Take 7 crystals that contain hafnium. Their effective electron mass, volume per atom and effective hole mass, as listed below, were obtained from LDA calculations in VASP.

| crystal | structure | electron mass (mₑ) | volume per atom (Å³) | hole mass (mₑ) |
|---|---|---|---|---|
| Hf3Si5C8 | P-4 | 0.5 | 12.0 | 0.75 |
| LiHf2BiO6 | R3 | 0.6 | 12.4 | 2.11 |
| Ba2HfTiO6 | P4/mmm | 0.6 | 13.2 | 1.17 |
| CaHf2SnO6 | Amm2 | 0.9 | 13.5 | 1.45 |
| BaCaHf2O6 | Fm-3m | 0.5 | 13.6 | 1.18 |
| BaSrHf2O6 | R3m | 0.4 | 13.7 | 1.18 |
| ZrHf3Te2S2O4 | P1 | 0.7 | 16.1 | 0.55 |

ZrHf3Te2S2O4 has the largest volume per atom here, 16.1 Å³. Hf3Si5C8 has the smallest, 12.0 Å³. Sorting by volume per atom does not sort the effective hole mass. The two look unrelated in this set of crystals.